### Crystals that contain germanium: shear modulus, formation energy and transverse speed of sound

We run SevenNet-l3i5 calculations in SevenNet 0.13.0 on 14 crystals that contain germanium and collect their shear modulus, formation energy and transverse speed of sound in the table below.

<table>
<tr><th>crystal</th><th>shear modulus (GPa)</th><th>formation energy (eV/atom)</th><th>transverse speed of sound (km/s)</th></tr>
<tr><td>SrMgGe (half-Heusler)</td><td>14.55</td><td>-0.44</td><td>2.05</td></tr>
<tr><td>Ge2SnO6 (C2)</td><td>16.49</td><td>-1.52</td><td>1.97</td></tr>
<tr><td>HfGeO4 (F-43m)</td><td>17.73</td><td>-2.48</td><td>2.28</td></tr>
<tr><td>SiGeSn2 (R3m)</td><td>18.31</td><td>0.12</td><td>1.92</td></tr>
<tr><td>Pd3PtGe4 (Pm)</td><td>23.85</td><td>-0.47</td><td>1.55</td></tr>
<tr><td>Zn3Si2GeP6 (P31m)</td><td>25.07</td><td>-0.19</td><td>2.67</td></tr>
<tr><td>Ni4Si3Ge (R3)</td><td>29.26</td><td>-0.37</td><td>2.07</td></tr>
<tr><td>La2SiGeO7 (Cm)</td><td>33.51</td><td>-2.88</td><td>2.66</td></tr>
<tr><td>Zr6NiGe2 (P-62m)</td><td>36.56</td><td>-0.61</td><td>2.29</td></tr>
<tr><td>ZrHfTiGeO8 (P2)</td><td>44.54</td><td>-2.83</td><td>2.83</td></tr>
<tr><td>VAlGe (Fdd2)</td><td>54.65</td><td>-0.31</td><td>3.09</td></tr>
<tr><td>FeSiGe (I4/mmm)</td><td>57.49</td><td>-0.26</td><td>2.97</td></tr>
<tr><td>MgGeO3 (Pnma)</td><td>105.75</td><td>-2.03</td><td>4.58</td></tr>
<tr><td>SiGe2SnO8 (P2)</td><td>112.13</td><td>-1.76</td><td>4.34</td></tr>
</table>

The transverse speed of sound runs from 1.55 km/s for Pd3PtGe4 up to 4.58 km/s for MgGeO3. If we compare any two crystals, the one with the higher transverse speed of sound most often has the higher shear modulus as well.

Not every pair follows it. SrMgGe has a transverse speed of sound of 2.05 km/s and Pd3PtGe4 one of 1.55 km/s, but the shear modulus of SrMgGe is 14.55 GPa, which is lower than the 23.85 GPa of Pd3PtGe4. Another pair that doesn't fit is Zn3Si2GeP6 and Zr6NiGe2. If you put their numbers side by side, the transverse speed of sound is 2.67 km/s for Zn3Si2GeP6 and 2.29 km/s for Zr6NiGe2, so Zn3Si2GeP6 has the higher transverse speed of sound. The shear modulus, though, is 25.07 GPa for Zn3Si2GeP6 and 36.56 GPa for Zr6NiGe2, which makes it lower for Zn3Si2GeP6. Group the 6 crystals that contain oxygen together, and their mean transverse speed of sound comes to 3.11 km/s. The rest come to 2.33 km/s.